This table gives calculated values of elastic constant C44, elastic constant C11 and Young's modulus for 12 crystals of two elements. The calculations were done with PBE in GPAW. Bear in mind that the mean atomic mass needs no calculation of this kind, since it comes straight from the formula.

| crystal | structure | C44 (GPa) | C11 (GPa) | Young's modulus (GPa) | mean atomic mass (u) |
|---|---|---|---|---|---|
| SiC | P3m1 | 157.6 | 489.6 | 429 | 20 |
| CrN | rock salt | 90.5 | 377.8 | 268 | 33 |
| GeO2 | Fd-3m | 48.5 | 134.4 | 85 | 35 |
| KCl | CsCl type | 4.9 | 49.0 | 24 | 37 |
| RbF | rock salt | 9.9 | 50.1 | 33 | 52 |
| Si3Ge5 | P-43m | 64.1 | 124.2 | 127 | 56 |
| RuGe | P2_13 | 111.3 | 238.7 | 208 | 87 |
| CoPd3 | Cu3Au type | 93.5 | 222.0 | 174 | 95 |
| CdSe | rock salt | 25.0 | 103.6 | 72 | 96 |
| CdSe | P3_221 | 19.0 | 54.1 | 47 | 96 |
| CaPt2 | cubic Laves | 68.7 | 192.3 | 152 | 143 |
| InBi | wurtzite | 11.7 | 51.4 | 37 | 162 |

Broadly speaking, where the Young's modulus is higher, the elastic constant C11 is higher as well. Compared with GeO2, Si3Ge5 has the higher Young's modulus (127 GPa against 85 GPa), yet its elastic constant C11 of 124.2 GPa is lower than the 134.4 GPa of GeO2. The highest Young's modulus in this table is that of SiC, 429 GPa, while the lowest is that of KCl, 24 GPa.